**Computed effective electron mass and density of crystals of space group P4/mmm**

This table holds calculated values, not measured ones: the effective electron mass and density of 10 crystals of space group P4/mmm, obtained with PBE in VASP.

```
crystal     electron mass (mₑ)  density (g/cm³)
CaGeSn2O6                0.256             5.53
LaAl2BiO6                0.423             7.52
Rb2CaSnBr6               0.200             3.43
KZr2BiO6                 0.452             6.09
NaZr2BiO6                0.423             5.99
KYSn2O6                  0.204             5.68
Ba3ZnP2O                 0.479             4.13
KLaSn2O6                 0.190             6.12
HfGe2SnO6                0.296             6.60
Cs2SnPbI6                0.146             4.37
```

The effective electron mass and the density do not appear to be related in any clear way here. The effective electron mass of Rb2CaSnBr6 (0.200 mₑ) is close to that of KYSn2O6 (0.204 mₑ). Their densities, however, differ clearly, at 3.43 g/cm³ and 5.68 g/cm³. I find the highest density for LaAl2BiO6, 7.52 g/cm³, and the lowest for Rb2CaSnBr6, 3.43 g/cm³. The mean density is 6.53 g/cm³ for the 3 crystals that contain bismuth and 5.12 g/cm³ for all other crystals here. PBE usually gives volumes slightly larger than measured, and so densities slightly too low.